A look at volume per atom, static permittivity and Debye temperature in crystals of three elements

Calculations with PBEsol, run in VASP 6.6.1, supplied the volume per atom, static permittivity and Debye temperature of the 6 crystals of three elements collected in the table below.

<table>
<tr><th>crystal</th><th>volume per atom (Å³)</th><th>static relative permittivity</th><th>elastic Debye temperature (K)</th></tr>
<tr><td>Ca4TeS3 (Pm-3m)</td><td>24.83</td><td>14.9</td><td>376.34</td></tr>
<tr><td>SiGe3O8 (Immm)</td><td>9.02</td><td>13.3</td><td>803.48</td></tr>
<tr><td>AlGa2P3 (I-4m2)</td><td>20.23</td><td>11.9</td><td>457.59</td></tr>
<tr><td>Mg3HgSe4 (P-43m)</td><td>26.80</td><td>9.8</td><td>200.83</td></tr>
<tr><td>Zn3CdF8 (C2/m)</td><td>12.48</td><td>8.3</td><td>354.58</td></tr>
<tr><td>Mg3CdS4 (P-43m)</td><td>23.05</td><td>7.2</td><td>297.72</td></tr>
</table>

As a rule, crystals with a larger volume per atom here have a lower Debye temperature, though the pattern is not without exceptions. Not every crystal follows suit. Although Ca4TeS3 exceeds Zn3CdF8 in volume per atom, with 24.83 Å³ against 12.48 Å³, its Debye temperature of 376.34 K is higher than that of Zn3CdF8, which is 354.58 K. At one end of the range stands SiGe3O8, whose Debye temperature of 803.48 K is the highest here. At the other end is Mg3HgSe4, with 200.83 K.